The table below lists the Debye temperature, Poisson's ratio and shear modulus of 17 crystals of three elements, calculated with PBEsol in the unnamed code.

| crystal | elastic Debye temperature (K) | Poisson's ratio | shear modulus (GPa) |
|---|---|---|---|
| Al3InS6 (R3) | 454.0 | 0.29 | 46 |
| VRuSi (half-Heusler) | 326.4 | 0.41 | 38 |
| NbSiC2 (R3m) | 576.9 | 0.33 | 78 |
| ScInN2 (Imma) | 608.1 | 0.25 | 116 |
| GaInSb2 (C222) | 175.0 | 0.37 | 17 |
| LuZrN2 (R-3m) | 589.8 | 0.20 | 170 |
| HfV3Co4 (Im-3m) | 379.9 | 0.36 | 65 |
| Sc2PSe (R-3m) | 471.6 | 0.23 | 64 |
| Ga2In5Sb7 (R3m) | 205.5 | 0.29 | 22 |
| MgZn4O5 (Imm2) | 414.0 | 0.37 | 41 |
| Ta2Al3Ni (P6_3/mmc) | 488.3 | 0.22 | 125 |
| Ti2AlRu (P3m1) | 405.1 | 0.33 | 55 |
| NaNbO3 (R3c) | 493.6 | 0.30 | 52 |
| Co2Ni5Pt (I4/mmm) | 472.4 | 0.29 | 114 |
| NbWC (R3m) | 368.8 | 0.36 | 82 |
| Mn3ZnGe2 (P6/mmm) | 424.1 | 0.21 | 71 |
| InCd2N (R-3m) | 230.2 | 0.32 | 27 |

The Debye temperature ranges from 175.0 K for GaInSb2 to 608.1 K for ScInN2. Crystals with a higher Debye temperature tend to have a higher shear modulus as well, although the trend is not strict. One departure from the trend: NaNbO3 has a higher Debye temperature than NbWC (493.6 K versus 368.8 K), while its shear modulus is lower (52 GPa versus 82 GPa).